Below are effective electron mass and minimum direct gap for 8 crystals that contain gallium. The values were computed with vdW-DF-C09, using SIESTA 5.4.2. The calculations use structures relaxed earlier with PBE.

| crystal | electron mass (mₑ) | minimum direct gap (eV) |
|---|---|---|
| AlGaS3 (C2/m) | 0.19 | 1.35 |
| Ga3InO6 (Cm) | 0.17 | 1.17 |
| Zn2Al3GaO8 (Cm) | 0.29 | 2.25 |
| AlGaO3 (Cm) | 0.30 | 2.97 |
| AlGaCu2O4 (P-3m1) | 0.49 | 1.92 |
| Al5GaInAs7 (Cm) | 0.08 | 1.13 |
| AlGaIn2O6 (P-6m2) | 0.21 | 1.78 |
| Ga5As3P2 (I-4m2) | 0.04 | 0.61 |

In most cases, the larger the minimum direct gap, the larger the effective electron mass. Zn2Al3GaO8 and AlGaCu2O4 depart from this. The minimum direct gap of Zn2Al3GaO8 is larger (2.25 eV against 1.92 eV), but its effective electron mass is smaller (0.29 mₑ against 0.49 mₑ).

Of the crystals listed, 5 contain oxygen. Their mean minimum direct gap is 2.02 eV, against 1.03 eV for the others. Of the crystals listed, AlGaO3 has the largest minimum direct gap and Ga5As3P2 the smallest.